**Band gap, density, formation energy and volume per atom of crystals that contain selenium: Calculated Values**

This table covers 8 crystals that contain selenium. Their band gap, density, formation energy and volume per atom come from r2SCAN calculations run in VASP 6.6.1.

```
crystal    structure  band gap (eV)  density (g/cm³)  formation energy (eV/atom)  volume per atom (Å³)
Bi2SbSe3       P-3m1           0.00              7.9                     -0.0955                27.300
Hg5SeS4        I-4m2           0.00              7.5                     -0.2007                26.850
PbSeS           Ima2           0.21              6.9                     -0.3994                25.551
SnSeS           Imma           0.73              5.0                     -0.4529                25.433
Zn3HgSe4          Cm           0.97              6.1                     -0.6700                24.351
Ge4TeSeS2       Pmmm           0.00              5.3                     -0.0469                22.141
PdSe          P4_2/m           0.00              7.7                     -0.3963                20.053
Mg2SeS          C2/c           2.82              3.5                     -1.5603                18.938
```

The highest density in the table belongs to Bi2SbSe3, at 7.9 g/cm³, and the lowest to Mg2SeS, at 3.5 g/cm³. As the density increases, the band gap mostly decreases. PbSeS and Ge4TeSeS2 run against this tendency: PbSeS has the higher density (6.9 g/cm³ against 5.3 g/cm³), yet its band gap is larger, 0.21 eV against 0.00 eV. The 5 crystals that contain sulfur have a mean density of 5.6 g/cm³, the others one of 7.2 g/cm³.